**Table of minimum direct gap and effective hole mass for crystals of space group R3**

I calculated minimum direct gap and effective hole mass for 7 crystals of space group R3 with PBEsol, using VASP. The results are collected in the table below.

| crystal | minimum direct gap (eV) | hole mass (mₑ) |
|---|---|---|
| LiTi2BiO6 | 2.8 | 2.0 |
| ZnSn2PbO6 | 1.8 | 1.7 |
| MgCdWGeO6 | 1.7 | 1.6 |
| ScAl2GaS6 | 1.6 | 0.9 |
| Ga5InN6 | 1.4 | 0.4 |
| Ga7As3P4 | 1.2 | 0.2 |
| Ga2InN3 | 0.8 | 0.3 |

On the whole, a larger effective hole mass goes with a larger minimum direct gap in this table. This does not hold for Ga2InN3 and Ga7As3P4. Although Ga2InN3 has the larger effective hole mass (0.3 mₑ against 0.2 mₑ), its minimum direct gap of 0.8 eV is smaller than that of Ga7As3P4, 1.2 eV. The largest value of effective hole mass in this set, 2.0 mₑ, is that of LiTi2BiO6. The smallest, 0.2 mₑ, is that of Ga7As3P4.